Computed surface energy and band gap of selected films that contain lutetium

This brief collects calculated values of surface energy and band gap for 12 films that contain lutetium. All calculations were done with PBE in VASP.

```
crystal            crystal structure    film  surface energy (J/m²)  band gap (eV)
LuScO3(001)                     C2/m  17.6 Å                   0.92          3.793
LaLuO3(100)                     Pnma   6.0 Å                   1.00          2.978
RbLuSe2(11-20)                  R-3m   4.2 Å                   0.31          2.506
La3LuO6(11-20)                  P3m1   5.8 Å                   0.99          2.458
LuInO3(100)                     C2/m  11.7 Å                   0.95          2.068
Lu2Si3N4O3(100)              P-42_1m  11.4 Å                   2.41          1.430
LuH2(110)                   fluorite  14.2 Å                   1.23          0.000
LuScPt2Bi2(11-20)                R3m   7.0 Å                   1.00          0.000
LuAuGe(11-20)                 P6_3mc   8.9 Å                   1.21          0.000
LuMnCoSi2(100)                 I-4m2   3.9 Å                   1.83          0.000
LuRuB4(010)                     Pbam  11.4 Å                   2.89          0.000
LuNi2B2C(100)                 I4/mmm   6.9 Å                   2.23          0.000
```

- Of all entries, RbLuSe2(11-20) shows the lowest surface energy, 0.31 J/m², while LuRuB4(010) shows the highest, 2.89 J/m².
- As a rule, the surface energy is lower where the band gap is larger, though the trend is not strict.
- Compare Lu2Si3N4O3(100) with LuScPt2Bi2(11-20): the band gap is 1.430 eV for Lu2Si3N4O3(100) and 0.000 eV for LuScPt2Bi2(11-20), so Lu2Si3N4O3(100) has the larger band gap. Its surface energy, however, is higher, 2.41 J/m² against 1.00 J/m².